Calculations with PBEsol in SIESTA 5.4.2 provided the net spin moments per atom of the 8 crystals of space group P-6m2 in the table. The mean atomic mass is not a calculated result but follows directly from the chemical formula.

| crystal | net moment per atom (μB) | mean atomic mass (u) |
|---|---|---|
| Ti6VSiC4 | 0.1 | 34.5 |
| MnMoN2 | 0.0 | 44.7 |
| ZrFe6Si5Ge | 0.6 | 49.2 |
| Y2MnNiO6 | 0.4 | 38.7 |
| LiCo6N4 | 0.1 | 37.9 |
| Ni3Pd | 0.6 | 70.6 |
| YFeNi4 | 0.7 | 63.3 |
| MnGa2SnO6 | 0.4 | 40.9 |

Of the crystals in the table, YFeNi4 has the largest net spin moment per atom (0.7 μB) and MnMoN2 the smallest net spin moment per atom (0.0 μB). For most pairs of crystals in the table, the one with the higher mean atomic mass also has the larger net spin moment per atom. Although the mean atomic mass of MnMoN2 (44.7 u) is higher than that of Y2MnNiO6 (38.7 u), the net spin moment per atom of MnMoN2 (0.0 μB) is smaller than that of Y2MnNiO6 (0.4 μB). Averaged over the 3 crystals that contain nickel, the net spin moment per atom is 0.6 μB, while the other crystals give a mean of 0.2 μB.